For 8 crystals that contain nitrogen, the band gap, maximum zone-centre phonon frequency without LO shift and density were calculated at the PBE level using the unnamed plane-wave code. The results are collected in the following table. With PBE, calculated band gaps usually come out smaller than measured values.

| crystal | structure | band gap (eV) | max. phonon at Γ, no LO shift (cm⁻¹) | density (g/cm³) |
|---|---|---|---|---|
| Sc6Al2CN | Fm-3m | 0.00 | 527 | 3.272 |
| CrN | WC type | 0.00 | 574 | 6.803 |
| VN | WC type | 0.00 | 583 | 6.271 |
| MgSnN2 | R3m | 0.00 | 647 | 4.902 |
| YGa5N6 | P3m1 | 1.51 | 717 | 5.649 |
| Al5InN6 | P31m | 2.93 | 741 | 4.048 |
| Si2GeN4 | R3m | 2.54 | 910 | 4.864 |
| SiGeN2O | Cm | 3.55 | 957 | 3.637 |

The maximum zone-centre phonon frequency without LO shift and the band gap tend to rise together: where the maximum zone-centre phonon frequency without LO shift is higher, the band gap is usually larger too. Compare Si2GeN4 and Al5InN6: the maximum zone-centre phonon frequency without LO shift is 910 cm⁻¹ for Si2GeN4 and 741 cm⁻¹ for Al5InN6, so Si2GeN4 has the higher maximum zone-centre phonon frequency without LO shift. Its band gap, however, is smaller: 2.54 eV against 2.93 eV.